## Calculated change in volume per atom, maximum atomic spin moment and maximum gap near the Fermi level of nickel-doped crystals

Calculations with r2SCAN in the unnamed code gave the change in volume per atom, maximum atomic spin moment and maximum gap near the Fermi level of 10 nickel-doped crystals, which are listed in the table.

```
crystal  crystal structure                      defect  change in volume (%)  max. spin moment of an atom (μB)  max. gap near the Fermi level (eV)
Li2O                  Pnma  Ni-doped, cell of 48 atoms                   1.2                               0.9                                1.67
Ge3N4               P6_3/m  Ni-doped, cell of 42 atoms                   0.4                               1.9                                0.98
Al2O3                 R-3c  Ni-doped, cell of 70 atoms                   0.4                               2.0                                4.12
ZnAl2O4             spinel  Ni-doped, cell of 56 atoms                   0.2                               1.0                                1.84
SiC                   P3m1  Ni-doped, cell of 70 atoms                   0.2                               1.0                                0.79
PbSe             rock salt  Ni-doped, cell of 32 atoms                  -0.6                               1.4                                0.42
CrFeO3                 R-3  Ni-doped, cell of 40 atoms                  -0.6                               3.8                                0.84
KFeSe2                C2/c  Ni-doped, cell of 32 atoms                  -0.7                               3.3                                0.62
GaCuSe2              I-42d  Ni-doped, cell of 40 atoms                  -0.8                               1.3                                0.33
CdGeP2               I-42d  Ni-doped, cell of 32 atoms                  -1.3                               0.8                                0.59
```

In this set, the maximum gap near the Fermi level did not follow the maximum atomic spin moment in any clear way. Ni-doped CrFeO3 had the largest maximum atomic spin moment, at 3.8 μB, and Ni-doped CdGeP2 the smallest, at 0.8 μB.